# Crystals of space group I4/mmm compared by Poisson's ratio, elastic constant C33 and mean nearest-neighbour distance

Below are 9 crystals of space group I4/mmm with their Poisson's ratio, elastic constant C33 and mean nearest-neighbour distance, as calculated using MACE 0.3.16 with MACE-MPA-0. The mean atomic mass is not a calculated result. It follows directly from the formula.

| crystal | mean atomic mass (u) | Poisson's ratio | C33 (GPa) | mean nearest-neighbour distance (Å) |
|---|---|---|---|---|
| VSi2 | 36 | 0.2480 | 462.6 | 2.5516 |
| Y2Ga5In | 80 | 0.2498 | 106.0 | 3.0637 |
| Sc2Al4FeGe2 | 44 | 0.2591 | 172.1 | 2.5688 |
| Ta2NbC3 | 82 | 0.2655 | 722.3 | 2.2304 |
| Zr2HfN3 | 67 | 0.2880 | 478.3 | 2.2586 |
| NiRh2 | 88 | 0.2999 | 316.5 | 2.6085 |
| Sc2Zn4FeGe2 | 61 | 0.3053 | 140.3 | 2.5924 |
| Ba3Ru2O7 | 61 | 0.3158 | 186.9 | 2.2252 |
| SrGa2Pd2 | 88 | 0.3334 | 80.6 | 2.7191 |

Where elastic constant C33 is higher, mean nearest-neighbour distance is usually smaller. Compare VSi2 with Ba3Ru2O7. The elastic constant C33 of VSi2 is higher (462.6 GPa against 186.9 GPa), yet its mean nearest-neighbour distance (2.5516 Å) is larger than that of Ba3Ru2O7 (2.2252 Å). NiRh2 and Sc2Al4FeGe2 form a further exception. NiRh2 has the higher elastic constant C33 (316.5 GPa against 172.1 GPa), yet its mean nearest-neighbour distance (2.6085 Å) is larger than that of Sc2Al4FeGe2 (2.5688 Å).